## Crystals of space group P-6m2 and their densities of states near the Fermi level

The following table gives the densities of states near the Fermi level of 21 crystals of space group P-6m2, as calculated with r2SCAN+rVV10 in VASP. The crystal structures had been relaxed beforehand with PBE+D3(BJ). The column for the mean atomic mass was determined by the formula of each compound, not by the calculations.

| crystal | mean atomic mass (u) | DOS within 0.2 eV of the Fermi level (states/eV per atom) |
|---|---|---|
| ReTeSe | 130.93 | 0.669 |
| VBiTe4 | 128.39 | 0.470 |
| NbSbTe4 | 120.84 | 0.705 |
| TaMoTe2Se2 | 115.01 | 0.819 |
| TaReTe2S2 | 114.41 | 0.598 |
| NbBiSe4 | 102.96 | 0.807 |
| PtSeS | 102.04 | 0.548 |
| ZrReSe4 | 98.89 | 0.582 |
| TaReSe2S2 | 98.20 | 0.680 |
| SnSbF | 86.49 | 0.437 |
| PtWS4 | 84.53 | 0.481 |
| PTeBr | 79.49 | 0.574 |
| SnSeS | 76.58 | 0.359 |
| ReSnS4 | 72.19 | 0.344 |
| VInP2Br2 | 64.59 | 0.545 |
| WMoN2Cl2 | 63.12 | 0.677 |
| NbFeAs2Cl2 | 61.58 | 0.547 |
| NbInS4 | 55.99 | 0.921 |
| VSeS | 53.99 | 0.241 |
| NbAsS4 | 49.34 | 0.635 |
| NaGaS2 | 39.21 | 0.594 |

Of the crystals in the table, NbInS4 had the highest density of states near the Fermi level, at 0.921 states/eV per atom, and VSeS the lowest, at 0.241 states/eV per atom. For these crystals, the mean atomic mass was not a useful guide to the density of states near the Fermi level, as the two showed no clear relation. The 3 crystals that contain tin had a mean density of states near the Fermi level of 0.380 states/eV per atom, against 0.616 states/eV per atom for the others.